# A computational survey of shear modulus, volume per atom and maximum zone-centre phonon frequency without LO shift in crystals of space group P4_2/mmc

For 7 crystals of space group P4_2/mmc, the shear modulus, volume per atom and maximum zone-centre phonon frequency without LO shift were determined by calculation. The method was PET-OMAD-S and the code was UPET 0.3.1.

| crystal | shear modulus (GPa) | volume per atom (Å³) | max. phonon at Γ, no LO shift (cm⁻¹) |
|---|---|---|---|
| SrAgAs | 11 | 30.784 | 314.5 |
| AgGeAs | 13 | 21.971 | 283.7 |
| PdS | 18 | 18.347 | 412.3 |
| Ti2AlW | 63 | 15.594 | 321.8 |
| PtS | 29 | 18.294 | 461.4 |
| AlWMo2 | 133 | 14.989 | 349.8 |
| PdO | 34 | 12.311 | 623.2 |

The shear modulus and the volume per atom broadly move in opposite directions: where the former is higher, the latter is usually smaller. Ti2AlW and PdO run counter to this tendency. The shear modulus of Ti2AlW (63 GPa) exceeds that of PdO (34 GPa), whereas the volume per atom of Ti2AlW (15.594 Å³) is larger than that of PdO (12.311 Å³). Across the table, the shear modulus spans from 11 GPa in SrAgAs up to 133 GPa in AlWMo2.